# Calculated work function, mean nearest-neighbour distance and band gap across films that contain caesium

The values of work function, mean nearest-neighbour distance and band gap in the table come from PBEsol calculations in Quantum ESPRESSO 7.5 on 7 films that contain caesium.

```
crystal          crystal structure                    film  work function (eV)  mean nearest-neighbour distance (Å)  band gap (eV)
Cs2WCl6(110)                 Fm-3m                  10.7 Å                4.22                                2.618            0.0
Cs2NbCuSe4(100)               Fddd                   4.3 Å                3.55                                2.651            0.0
Cs2Sr9(311)                      –  8 Å, Cs at the surface                2.09                                4.112            0.0
CsC8(10-10)                 P6/mmm                   4.3 Å                4.20                                1.487            0.0
CsZrBr3(10-10)            P6_3/mmc                  13.8 Å                2.67                                2.927            0.0
CsK3(110)                   P4/mmm                  15.1 Å                2.29                                4.586            0.0
CsK(101)                    P4/mmm                  11.7 Å                2.24                                4.764            0.0
```

The mean nearest-neighbour distance ranges from 1.487 Å for CsC8(10-10) to 4.764 Å for CsK(101). A larger work function tends to go with a smaller mean nearest-neighbour distance in this set. One exception involves Cs2WCl6(110) and CsC8(10-10). The work function of Cs2WCl6(110) is larger (4.22 eV against 4.20 eV), but its mean nearest-neighbour distance is larger (2.618 Å against 1.487 Å).